**Calculated volume per atom, density and elastic constant C11 for crystals that contain calcium**

This brief covers 9 crystals that contain calcium. The volume per atom, density and elastic constant C11 in the table come from my PET-MAD-S 1.6 calculations in UPET. The mean atomic mass is not a calculated result. It follows directly from the formula.

| crystal | structure | volume per atom (Å³) | mean atomic mass (u) | density (g/cm³) | C11 (GPa) |
|---|---|---|---|---|---|
| CaMgH4 | P4/mmm | 10.683 | 11.4 | 1.772 | 94.1 |
| Ca3Hf3Ge2C2 | P-4m2 | 19.499 | 82.5 | 7.026 | 186.7 |
| CaZn2SbP | P3m1 | 22.089 | 64.7 | 4.865 | 110.1 |
| CaGe3Se2S2 | P4/mmm | 22.435 | 60.0 | 4.441 | 158.0 |
| CaCd3Si | P4/nmm | 22.849 | 81.1 | 5.893 | 75.5 |
| BaCaCl2F2 | R-3m | 23.739 | 47.7 | 3.338 | 39.9 |
| Ca2AgSb | Heusler | 26.826 | 77.4 | 4.794 | 73.2 |
| CaMg2Pb | P4/mmm | 27.773 | 74.0 | 4.423 | 26.4 |
| Ca6As3P | R-3m | 31.790 | 49.6 | 2.592 | 62.7 |

The elastic constant C11 and the volume per atom tend to move in opposite directions in this table. I note an exception in CaGe3Se2S2 and CaMgH4. The elastic constant C11 is 158.0 GPa for CaGe3Se2S2 and 94.1 GPa for CaMgH4, and the volume per atom is 22.435 Å³ and 10.683 Å³, so the volume per atom of CaGe3Se2S2 is larger.